### Notes on density, net spin moment per atom and volume per atom of crystals that contain cobalt

For 10 crystals that contain cobalt I calculated the density, net spin moment per atom and volume per atom with PBEsol, using Quantum ESPRESSO 7.5. The results are in the table. I did not calculate the mean atomic mass. It is fixed by the formula of each crystal. Whether every crystal here can actually be made is not something these calculations show. Some are only known on paper.

| crystal | density (g/cm³) | net moment per atom (μB) | mean atomic mass (u) | volume per atom (Å³) |
|---|---|---|---|---|
| Al2CoO4 (spinel) | 4.433 | 0.429 | 25.3 | 9.5 |
| MgCo3O4 (C2/m) | 6.010 | 1.125 | 33.1 | 9.2 |
| La2TiCoO6 (P4/mmm) | 7.018 | 0.045 | 48.1 | 11.4 |
| MnFeCoNi (P4mm) | 9.145 | 0.926 | 57.1 | 10.4 |
| FeCoPd2 (P2/m) | 10.432 | 1.353 | 81.9 | 13.0 |
| CoCuAg2 (P2/m) | 10.064 | 0.394 | 84.6 | 14.0 |
| Co7W3Mo3 (R3m) | 12.982 | 0.153 | 96.3 | 12.3 |
| MnCoNi3Pt3 (P-4m2) | 14.440 | 1.121 | 109.4 | 12.6 |
| CoNi2Pt2 (Imm2) | 15.079 | 0.793 | 113.3 | 12.5 |
| HfCo2Pt2 (I4/mmm) | 15.016 | 0.639 | 137.3 | 15.2 |

On the whole, the volume per atom is larger where the mean atomic mass is higher. I note CoNi2Pt2 against CoCuAg2 as an exception: the mean atomic mass is 113.3 u vs. 84.6 u, so the mean atomic mass of CoNi2Pt2 is higher, while its volume per atom, 12.5 Å³, is smaller than the 14.0 Å³ I get for CoCuAg2. Of all entries, HfCo2Pt2 comes out with the largest volume per atom (15.2 Å³). The smallest volume per atom is that of MgCo3O4, at 9.2 Å³. Mean volume per atom: 10.0 Å³ for the 3 crystals that contain oxygen, 12.9 Å³ for the others.